## Table of density of states near the Fermi level and maximum atomic spin moment for point defects in crystals that contain chromium

We calculate the density of states near the Fermi level and maximum atomic spin moment of 6 point defects in crystals that contain chromium with LDA, using CP2K 2026.2, and collect the results in the table below. A separate PBE relaxation fixed the crystal structures before this step.

\begin{tabular}{lrrrr}
\hline
crystal & crystal structure & defect & DOS within 0.4 eV of the Fermi level (states/eV per atom) & max. spin moment of an atom (μB) \\
\hline
TiCrN2 & P4/mmm & 25\% Fe & 1.1 & 0.00 \\
CrNiAs & P-62m & Pb-doped, cell of 27 atoms & 1.5 & 0.00 \\
CrNiTe2 & P-3m1 & 16.7\% Sb & 1.4 & 0.01 \\
CrSb2 & Pnnm & Sn-doped, cell of 24 atoms & 0.5 & 3.38 \\
Cr5Te8 & P-3m1 & 10\% V & 0.6 & 3.43 \\
Cr2TeSe & P-3m1 & Se-on-Te antisite, cell of 32 atoms & 0.5 & 4.18 \\
\hline
\end{tabular}

In general, a larger maximum atomic spin moment goes with a lower density of states near the Fermi level in this table. The tendency breaks for CrNiTe2 with 16.7% Sb and TiCrN2 with 25% Fe. With 0.01 μB against 0.00 μB, the maximum atomic spin moment of CrNiTe2 with 16.7% Sb is larger, yet its density of states near the Fermi level (1.4 states/eV per atom) is higher than that of TiCrN2 with 25% Fe (1.1 states/eV per atom).